## Data set: mean nearest-neighbour distance and density of crystals of three elements

Included here are 10 crystals of three elements, each with its mean nearest-neighbour distance and density. The calculations were carried out in MACE 0.3.16 at the MACE-MPA-0+D3(BJ) level.

```
crystal,mean nearest-neighbour distance (Å),density (g/cm³)
Hg2GeO4 (Fddd),1.8743,8.4
Sr3Hf2O7 (I4/mmm),2.1879,6.9
MgWO4 (P2/c),1.9128,6.7
Ta3NbO10 (Pm),1.9087,6.7
GdScO3 (Pnma),2.1252,6.7
MoSeS (Cm),2.4482,6.1
SrZrO3 (I4/mcm),2.2090,5.3
NaTaS3 (R3c),2.4036,4.8
ZrNCl (Pmmn),2.3036,3.9
Al2AsP (Cm),2.3784,3.1
```

- MoSeS has the largest mean nearest-neighbour distance of all entries, at 2.4482 Å. At the other end is Hg2GeO4, with 1.8743 Å.
- Sorting the table by density shows that the mean nearest-neighbour distance is mostly smaller where the density is higher, though not in every case.
- The trend does not hold for MoSeS and ZrNCl. Although MoSeS has the higher density of the two (6.1 g/cm³ versus 3.9 g/cm³), its mean nearest-neighbour distance of 2.4482 Å is larger than that of ZrNCl (2.3036 Å).